**Elastic constant C44, bulk modulus and Young's modulus for a set of crystals that contain arsenic**

The table below gives the elastic constant C44, bulk modulus and Young's modulus of 20 crystals that contain arsenic, calculated with PET-OMat-S+D3(BJ) in UPET 0.3.1.

```
crystal,structure,C44 (GPa),bulk modulus (GPa),Young's modulus (GPa)
Al2B2AsPN2,P-6m2,6.4,86.83,114
K5Sr2As3,I4/mmm,11.9,19.59,29
In2SbAs,P3m1,15.2,45.26,48
GaInBiAs,R3m,18.9,46.17,58
In6As5N,P31m,21.0,59.83,67
AlGa4InAs6,R3,30.1,63.83,90
Al3SbAs2,P3m1,30.9,65.30,89
Al2AsP,P3m1,35.0,79.90,108
Al3Ga3AsP5,P3m1,37.0,81.82,114
Al4AsP3,R3m,39.1,83.88,114
In2BAs2P,I-4m2,40.3,72.61,86
AlIn2As2P,I-4m2,40.7,63.45,78
AlInAs2,P-4m2,40.8,63.01,79
Ga3InAs4,P-4m2,43.4,63.40,84
Ga4Sb2AsP,P-4m2,44.0,59.61,88
Al2InAsP2,I-4m2,49.6,75.51,96
Ca3AsN,Pm-3m,51.1,66.98,133
LiZnAs,half-Heusler,55.3,56.74,115
TiCoAs,half-Heusler,94.3,174.26,232
B4Sb2AsP,I-42m,120.1,119.18,234
```

The highest Young's modulus belongs to B4Sb2AsP (234 GPa), and the lowest Young's modulus to K5Sr2As3 (29 GPa). Crystals with a higher bulk modulus tend, on the whole, to have a higher Young's modulus as well. For In2BAs2P and LiZnAs the tendency is reversed. The bulk modulus is 72.61 GPa for In2BAs2P and 56.74 GPa for LiZnAs, while the Young's modulus is 86 GPa and 115 GPa, so that the Young's modulus of In2BAs2P is lower despite its higher bulk modulus. Taking separately the 3 crystals that contain boron, I find a mean Young's modulus of 145 GPa, compared with 95 GPa for the other crystals.